Crystals that contain silver: density and volume per atom

The table lists 13 crystals that contain silver together with their density and volume per atom, calculated with PBEsol in VASP 6.6.1. No calculation enters the mean atomic mass, which is given by the formula of each crystal.

| crystal | mean atomic mass (u) | density (g/cm³) | volume per atom (Å³) |
|---|---|---|---|
| AgSbO3 (cubic perovskite) | 55.5 | 7.54 | 12.2 |
| NiAgRu2 (R-3m) | 92.2 | 11.37 | 13.5 |
| AgPt4 (C2/m) | 177.6 | 19.33 | 15.3 |
| GaInAg6 (P4/mmm) | 104.0 | 10.12 | 17.1 |
| InAg5 (Pmm2) | 109.0 | 10.32 | 17.5 |
| Li2AgBi (Heusler) | 82.7 | 7.64 | 18.0 |
| Mg6AgAu (I4/mmm) | 56.3 | 4.89 | 19.1 |
| LuAg2 (I4/mmm) | 130.2 | 11.07 | 19.5 |
| Ag2Sb (R-3m) | 112.5 | 9.38 | 19.9 |
| MgZnAgPb (F-43m) | 101.2 | 8.18 | 20.6 |
| AgHgPS3 (Cc) | 72.6 | 5.74 | 21.0 |
| LiAgCl2 (R3m) | 46.4 | 3.40 | 22.7 |
| CdAg2SnTe4 (I-42m) | 119.7 | 6.05 | 32.8 |

The density and the mean atomic mass tend to rise together across the table. Of NiAgRu2 and CdAg2SnTe4, it is NiAgRu2 that has the higher density (11.37 g/cm³, against 6.05 g/cm³ for CdAg2SnTe4). Its mean atomic mass, however, is lower: 92.2 u against 119.7 u. The lower density of CdAg2SnTe4 follows from the space its atoms take up. Its volume per atom is 32.8 Å³, against 13.5 Å³ for NiAgRu2, and this outweighs the greater mean atomic mass of CdAg2SnTe4. Of all crystals listed, AgPt4 has the highest density (19.33 g/cm³) and LiAgCl2 the lowest (3.40 g/cm³).